For a first look at crystals that contain silver, the table shows the formation energy, mean nearest-neighbour distance and density of 8 of them, as calculated with PET-OMat-S+D3(BJ) in UPET 0.3.1. The mean atomic mass only depends on which atoms are in the formula, so it is not part of the calculated results.

| crystal | structure | formation energy (eV/atom) | mean nearest-neighbour distance (Å) | density (g/cm³) | mean atomic mass (u) |
|---|---|---|---|---|---|
| Cs2TiAg2Te4 | P4_2/mcm | -0.69 | 2.94 | 5.6 | 115.54 |
| LaAgTeSe | R3m | -1.09 | 2.89 | 6.8 | 113.34 |
| InAgTeS | I2_12_12_1 | -0.32 | 2.59 | 5.6 | 95.59 |
| K2VAgTe4 | Fddd | -0.52 | 2.80 | 4.8 | 93.43 |
| YAgSe2 | P2_12_12_1 | -1.24 | 2.72 | 6.2 | 88.68 |
| BaAg2S2 | P-3m1 | -0.94 | 2.73 | 5.9 | 83.44 |
| ScAgSe2 | P2_12_12_1 | -1.10 | 2.65 | 6.0 | 77.69 |
| AgCl | rock salt | -0.60 | 2.75 | 5.7 | 71.66 |

Of all the crystals in the table, InAgTeS has the highest formation energy, -0.32 eV/atom, and YAgSe2 has the lowest, -1.24 eV/atom. There is a tendency here: a higher density usually goes along with a lower formation energy. Here is one case that does not fit: the density is 6.8 g/cm³ for LaAgTeSe and 6.2 g/cm³ for YAgSe2, while the formation energy is -1.09 eV/atom for LaAgTeSe and -1.24 eV/atom for YAgSe2, so LaAgTeSe has the higher formation energy of the two.